Here we compare 20 crystals that contain iodine. For each, the table gives the minimum direct gap, bulk modulus and maximum zone-centre phonon frequency without LO shift. These were calculated with PBE, using VASP.

```
crystal,minimum direct gap (eV),bulk modulus (GPa),"max. phonon at Γ, no LO shift (cm⁻¹)"
LiNiIO6 (P312),1.2,65.3,660
Hg2As3I (C2/c),0.7,32.7,247
Ca4AsPI2 (C2/m),1.7,32.0,259
Na6IBrO2 (P4/mmm),1.9,30.4,363
LiGaAsI (R3m),0.7,30.3,353
Ca4TeCI2 (C2/m),1.0,26.6,425
CaMgAsI (Pmm2),1.3,23.6,325
NaAg3I4 (P-43m),1.8,20.6,144
Na3ICl2 (P-3m1),3.0,20.6,211
TlPbI3 (cubic perovskite),1.4,15.3,71
CuAgHgI4 (P222),0.6,14.9,126
TlI (rock salt),2.2,13.5,41
Na2LiSbI6 (P4/m),0.2,13.0,158
CsSrI3 (cubic perovskite),3.8,13.0,130
Rb2IBr (P4/mmm),3.4,12.3,87
RbKIBr (P4/mmm),4.0,11.1,102
Cs2IBr (P4/mmm),3.7,10.9,73
Cs4I3Br (Im-3m),3.7,10.3,63
CsRb3I2Br2 (I4/mmm),3.8,9.9,86
CsRbI2 (R-3m),3.8,8.9,71
```

The range of the bulk modulus runs from 8.9 GPa for CsRbI2 to 65.3 GPa for LiNiIO6. The bulk modulus and the maximum zone-centre phonon frequency without LO shift tend to go together. A higher bulk modulus mostly comes with a higher maximum zone-centre phonon frequency without LO shift. TlI and CsRb3I2Br2 do not fit the tendency. TlI has a higher bulk modulus (13.5 GPa, against 9.9 GPa for CsRb3I2Br2). Its maximum zone-centre phonon frequency without LO shift is lower all the same (41 cm⁻¹, against 86 cm⁻¹). Consider the 3 crystals that contain lithium. Their bulk modulus averages 36.2 GPa. For all other crystals, the average is 18.0 GPa.